We ran LDA calculations in SIESTA 5.4.2 for 8 films with (0001) faces, and the table gives their mean nearest-neighbour distance and surface energy.

```
crystal       crystal structure    film  mean nearest-neighbour distance (Å)  surface energy (J/m²)
Rh(0001)                    hcp  15.2 Å                                 2.63                   2.69
Cd(0001)                    hcp  13.2 Å                                 2.95                   0.58
Sb(0001)                   R-3m   3.7 Å                                 2.93                   0.35
In3Ni2(0001)              P-3m1  10.6 Å                                 2.59                   1.44
Cu(0001)                    hcp  12.5 Å                                 2.48                   2.20
Na3P(0001)             P6_3/mmc   8.8 Å                                 2.84                   0.44
GeO2(0001)               P3_121  11.2 Å                                 1.76                   1.21
Na3Bi(0001)            P6_3/mmc  14.4 Å                                 3.09                   0.35
```

Crystals with a higher surface energy mostly have a smaller mean nearest-neighbour distance. An exception appears with Rh(0001) (surface energy 2.69 J/m², mean nearest-neighbour distance 2.63 Å) and GeO2(0001) (surface energy 1.21 J/m², mean nearest-neighbour distance 1.76 Å): the crystal with the higher surface energy, Rh(0001), has the larger mean nearest-neighbour distance.